For 8 crystals of three elements, the maximum zone-centre phonon frequency without LO shift and Debye temperature were calculated with PET-OMat-S using UPET 0.3.1, and the results are given below. The column for mean atomic mass is derived from the formula alone.

| crystal | max. phonon at Γ, no LO shift (cm⁻¹) | elastic Debye temperature (K) | mean atomic mass (u) |
|---|---|---|---|
| KNa2Cl3 (Immm) | 197.5 | 261.1 | 31.9 |
| Nb3Te5Se (Cm) | 264.5 | 267.7 | 110.6 |
| PdRuGe (half-Heusler) | 243.2 | 313.7 | 93.4 |
| Al3SbAs2 (I-4m2) | 359.9 | 336.9 | 58.8 |
| Ni4SiGe3 (P2_1/m) | 366.5 | 381.0 | 60.1 |
| VAlMo (I4mm) | 349.7 | 432.9 | 58.0 |
| TaNb3N4 (P-6m2) | 639.0 | 634.5 | 64.5 |
| TaNbN2 (Pmm2) | 569.5 | 651.7 | 75.5 |

The highest maximum zone-centre phonon frequency without LO shift in the table belongs to TaNb3N4 (639.0 cm⁻¹), the lowest to KNa2Cl3 (197.5 cm⁻¹). As a tendency, the Debye temperature grows with the maximum zone-centre phonon frequency without LO shift across these crystals.

The tendency does not hold for Nb3Te5Se and PdRuGe. With 264.5 cm⁻¹ against 243.2 cm⁻¹, Nb3Te5Se leads in maximum zone-centre phonon frequency without LO shift, while its Debye temperature of 267.7 K is lower than the 313.7 K of PdRuGe. The 3 crystals that contain niobium have a mean maximum zone-centre phonon frequency without LO shift of 491.0 cm⁻¹, the others a mean of 303.4 cm⁻¹.